Below are 10 crystals that contain silicon. For each, the table gives longitudinal speed of sound, elastic constant C44 and mean nearest-neighbour distance, calculated with PET-OMat-S in UPET.

```
crystal         structure  longitudinal speed of sound (km/s)  C44 (GPa)  mean nearest-neighbour distance (Å)
Fe2Ni2Ir5Si        P4/mmm                                 4.8     142.10                               2.5586
HfNbSi2              R-3m                                 4.9      95.68                               2.6077
Si7Ge               P-4m2                                 7.8      70.31                               2.3757
V6PtSi               Pm-3                                 6.2      69.85                               2.4215
VFeSi        half-Heusler                                 7.0      69.13                               2.3650
Co4Mo4SiGe3         P-43m                                 5.6      62.45                               2.4194
TiSi3C4             P-4m2                                 9.5      54.65                               1.9168
Co2PtSi6            P-3m1                                 5.8      53.21                               2.3114
Ni2AuPtSi2           P3m1                                 4.2      39.79                               2.3408
Rb2SiF6             Fm-3m                                 2.9       7.68                               2.0225
```

There is a tendency here. Crystals with a higher elastic constant C44 mostly show a larger mean nearest-neighbour distance too. One exception is TiSi3C4 compared with Ni2AuPtSi2. The elastic constant C44 of TiSi3C4 is higher (54.65 GPa against 39.79 GPa). Its mean nearest-neighbour distance, 1.9168 Å, is still smaller than the 2.3408 Å of Ni2AuPtSi2. The largest mean nearest-neighbour distance belongs to HfNbSi2 (2.6077 Å). The smallest mean nearest-neighbour distance belongs to TiSi3C4 (1.9168 Å).